### Fermi velocity, density, formation energy and mean nearest-neighbour distance in crystals of space group I4/mmm

For 11 crystals of space group I4/mmm, the table gives the Fermi velocity, density, formation energy and mean nearest-neighbour distance as calculated with r2SCAN in the unnamed code.

| crystal | mean Fermi velocity (×10⁵ m/s) | density (g/cm³) | formation energy (eV/atom) | mean nearest-neighbour distance (Å) |
|---|---|---|---|---|
| V2Ga | 2.878 | 6.94 | -0.2467 | 2.57 |
| TaW2 | 7.883 | 18.42 | -0.1185 | 2.75 |
| V2In | 3.804 | 7.56 | -0.0161 | 2.62 |
| NbAl2Ni | 3.107 | 5.94 | -0.1772 | 2.66 |
| Pt3Mo | 4.535 | 18.65 | -0.2851 | 2.74 |
| TaAs2 | 9.304 | 11.01 | -0.2338 | 2.76 |
| Hf2Ag | 4.984 | 12.57 | -0.1059 | 3.00 |
| Zr2Cu | 4.104 | 7.05 | -0.1374 | 2.85 |
| Ta2V | 4.105 | 13.84 | 0.0264 | 2.73 |
| TiPd2 | 3.416 | 9.48 | -0.6568 | 2.67 |
| Ta2AlRu | 4.059 | 12.68 | -0.2138 | 2.78 |

On the whole, the crystals with the higher Fermi velocity also have the higher density. Compare TaAs2 and Pt3Mo. The Fermi velocity of TaAs2 is higher, 9.304 ×10⁵ m/s against 4.535 ×10⁵ m/s, but its density is lower: 11.01 g/cm³ against 18.65 g/cm³. The trend fails for Hf2Ag and Ta2V too. Here Hf2Ag carries the higher Fermi velocity (4.984 ×10⁵ m/s against 4.105 ×10⁵ m/s), while the density of Hf2Ag, 12.57 g/cm³, is lower than the 13.84 g/cm³ of Ta2V.